This entry records the elastic constant C12, volume per atom and Young's modulus of 14 crystals that contain vanadium. The values came from SevenNet-l3i5 calculations run in SevenNet 0.13.0.

<table>
<tr><th>crystal</th><th>structure</th><th>C12 (GPa)</th><th>volume per atom (Å³)</th><th>Young's modulus (GPa)</th></tr>
<tr><td>Ta3V3C2N</td><td>P3</td><td>214.88</td><td>12.382</td><td>225</td></tr>
<tr><td>Ti3V3Si2C4</td><td>P3m1</td><td>137.62</td><td>11.267</td><td>239</td></tr>
<tr><td>VCoSi</td><td>half-Heusler</td><td>197.58</td><td>13.473</td><td>116</td></tr>
<tr><td>HfVO4</td><td>P-42_1m</td><td>184.34</td><td>11.487</td><td>221</td></tr>
<tr><td>HfVN2</td><td>P4/mmm</td><td>249.78</td><td>10.544</td><td>230</td></tr>
<tr><td>V2MnRu</td><td>P4/mmm</td><td>241.53</td><td>12.882</td><td>205</td></tr>
<tr><td>ZrHfVN3</td><td>P3m1</td><td>177.83</td><td>10.901</td><td>249</td></tr>
<tr><td>TaV2MoCN3</td><td>P3m1</td><td>203.92</td><td>9.909</td><td>317</td></tr>
<tr><td>Zr3VMo2N6</td><td>P3m1</td><td>222.65</td><td>11.193</td><td>246</td></tr>
<tr><td>TaVWC3</td><td>P3m1</td><td>219.88</td><td>10.255</td><td>304</td></tr>
<tr><td>VFeNiGe</td><td>F-43m</td><td>216.30</td><td>11.914</td><td>107</td></tr>
<tr><td>V6InSn</td><td>Pm-3</td><td>130.59</td><td>15.454</td><td>92</td></tr>
<tr><td>LaVSO2</td><td>P4/mmm</td><td>207.26</td><td>14.959</td><td>116</td></tr>
<tr><td>V3Mo</td><td>P4/mmm</td><td>161.58</td><td>14.118</td><td>121</td></tr>
</table>

The volume per atom ranged from 9.909 Å³ for TaV2MoCN3 up to 15.454 Å³ for V6InSn. Crystals with a larger volume per atom mostly had a lower Young's modulus. V3Mo and VFeNiGe were one exception. Although V3Mo had the larger volume per atom (14.118 Å³, against 11.914 Å³ for VFeNiGe), its Young's modulus of 121 GPa was higher than the 107 GPa of VFeNiGe. For the 5 crystals that contain nitrogen, the mean volume per atom came to 10.986 Å³. For the remaining crystals it came to 12.868 Å³.